Below are the maximum zone-centre phonon frequency without LO shift and volume per atom of 11 crystals that contain indium. The calculations used PET-MAD-S 1.6 as implemented in UPET. Mean atomic masses need no calculation of the kind above. They are read off the chemical formula.

| crystal | structure | mean atomic mass (u) | max. phonon at Γ, no LO shift (cm⁻¹) | volume per atom (Å³) |
|---|---|---|---|---|
| Al3In2BN6 | Cm | 33.8 | 865 | 11.159 |
| Al2InBP4 | R3m | 37.9 | 713 | 19.546 |
| AlIn2SbN2 | P3m1 | 67.7 | 740 | 18.489 |
| GaIn3S4 | I-42m | 67.8 | 357 | 24.621 |
| Al2In2SbAs5 | R3m | 78.0 | 352 | 27.148 |
| GaInSe2 | I222 | 85.6 | 255 | 26.104 |
| AlIn4Sb3N2 | R3m | 88.0 | 523 | 25.214 |
| Ba3Zr3In2N2 | P-4m2 | 94.3 | 598 | 25.027 |
| In3SbAsP | Imm2 | 95.4 | 288 | 29.499 |
| In2CuAg | Pmm2 | 100.3 | 173 | 19.075 |
| InAu4Bi | R3 | 185.3 | 164 | 20.912 |

Of all entries, Al3In2BN6 has the highest maximum zone-centre phonon frequency without LO shift (865 cm⁻¹) and InAu4Bi the lowest maximum zone-centre phonon frequency without LO shift (164 cm⁻¹). Crystals with a higher maximum zone-centre phonon frequency without LO shift mostly have a lower mean atomic mass. Ba3Zr3In2N2 and Al2In2SbAs5 go against this tendency. Ba3Zr3In2N2 has the higher maximum zone-centre phonon frequency without LO shift (598 cm⁻¹ against 352 cm⁻¹), yet its mean atomic mass is higher: 94.3 u against 78.0 u. The 4 crystals that contain nitrogen have a mean maximum zone-centre phonon frequency without LO shift of 682 cm⁻¹, the others a mean of 329 cm⁻¹.